### Crystals of space group P4/nmm that contain tin: calculated density and lattice parameter a

The density and lattice parameter a shown here for 10 crystals of space group P4/nmm that contain tin were obtained by calculation, with PET-OMAD-S as the method and UPET 0.3.1 as the program. The mean atomic mass in the table is taken from the formula rather than from the calculations.

| crystal | density (g/cm³) | mean atomic mass (u) | a (Å) |
|---|---|---|---|
| SrSnP | 4.74 | 79.10 | 4.3277 |
| SiSnSe | 5.76 | 75.26 | 3.5717 |
| SnPbTe2 | 7.48 | 145.28 | 4.5018 |
| NiAg2Sn | 10.11 | 98.29 | 4.1267 |
| LaCu2Sn2 | 8.04 | 100.68 | 4.4032 |
| HfSnSe | 9.88 | 125.39 | 3.9064 |
| CoAg2Sn | 10.23 | 98.35 | 4.0789 |
| LiBe2GeSn | 4.50 | 43.26 | 3.8607 |
| SnPbSe2 | 7.33 | 120.96 | 4.2644 |
| CuSnO2 | 5.61 | 53.56 | 3.8023 |

The lattice parameter a spans from 3.5717 Å for SiSnSe up to 4.5018 Å for SnPbTe2. The mean atomic mass and the lattice parameter a tend to move together. A higher mean atomic mass usually comes with a larger lattice parameter a, but not in every case. One exception is HfSnSe compared with SrSnP. Although the mean atomic mass of HfSnSe is higher, at 125.39 u against 79.10 u, its lattice parameter a of 3.9064 Å is smaller than the 4.3277 Å of SrSnP.